## Comparison of crystals of two elements by Fermi velocities

The 15 crystals of two elements in the table were treated with PBEsol in GPAW 26.7.0, and their Fermi velocities are given as calculated. The calculations rest on structures relaxed earlier with PBE. The column of mean atomic mass is fixed by the composition and does not depend on the calculations.

\begin{tabular}{lrr}
\hline
crystal & mean atomic mass (u) & mean Fermi velocity (×10⁵ m/s) \\
\hline
VB2 (P6/mmm) & 24.19 & 4.84 \\
PdSi (P4/nmm) & 67.25 & 7.05 \\
Pt2Os (Immm) & 193.46 & 3.43 \\
NbW (Imma) & 138.37 & 6.61 \\
YBi (rock salt) & 148.94 & 7.02 \\
InAs (rock salt) & 94.87 & 8.10 \\
MgPb3 (P-6m2) & 161.48 & 10.70 \\
CuAu (WC type) & 130.26 & 11.02 \\
VPt2 (Immm) & 147.03 & 4.46 \\
TaB (rock salt) & 95.88 & 6.29 \\
RhIr2 (CdI2 type) & 162.45 & 6.06 \\
CdSe (rock salt) & 95.69 & 4.24 \\
TaC (P6\_3/mmc) & 96.48 & 6.22 \\
NbW2 (I4/mmm) & 153.53 & 7.87 \\
AlCu (WC type) & 45.26 & 8.29 \\
\hline
\end{tabular}

At the top of the Fermi velocity scale stands CuAu with 11.02 ×10⁵ m/s, at the bottom Pt2Os with 3.43 ×10⁵ m/s. Ranked by mean atomic mass, the crystals show no orderly sequence in Fermi velocity. With a mean atomic mass of 94.87 u, InAs nearly matches CdSe at 95.69 u, yet the Fermi velocity differs markedly, 8.10 ×10⁵ m/s against 4.24 ×10⁵ m/s.